## Table of formation energy and elastic constant C13 for crystals that contain boron

Listed below are 11 crystals that contain boron with their formation energy and elastic constant C13. All values were calculated with PBEsol in VASP.

```
crystal	formation energy (eV/atom)	C13 (GPa)
Zn2AgBO4 (I-42m)	-1.5272	139.63
InB2AsP2 (I-4m2)	0.0390	70.05
B2Te5 (I4/m)	0.2076	10.23
Cr3B2 (P4/mbm)	-0.4805	192.20
B2S3 (P3_121)	-0.2987	12.86
Hf3AlB8 (P6/mmm)	-0.7842	116.74
Y3ZrB8 (P6/mmm)	-0.7275	100.33
Nb2B (CdI2 type)	-0.3102	106.42
Al2BAs2P (P3m1)	-0.1663	47.42
AlB4Sb4N (R3m)	0.1786	40.40
SiBPN4 (R3)	-0.9581	109.36
```

The elastic constant C13 is highest for Cr3B2 (192.20 GPa) and lowest for B2Te5 (10.23 GPa). Where the elastic constant C13 is higher, the formation energy is mostly lower. This does not hold for Cr3B2 and SiBPN4. The elastic constant C13 of Cr3B2 is higher (192.20 GPa against 109.36 GPa), but its formation energy is higher, at -0.4805 eV/atom against -0.9581 eV/atom. It cannot be concluded from these calculations that all of the crystals can be made. Some of them have so far existed only on paper.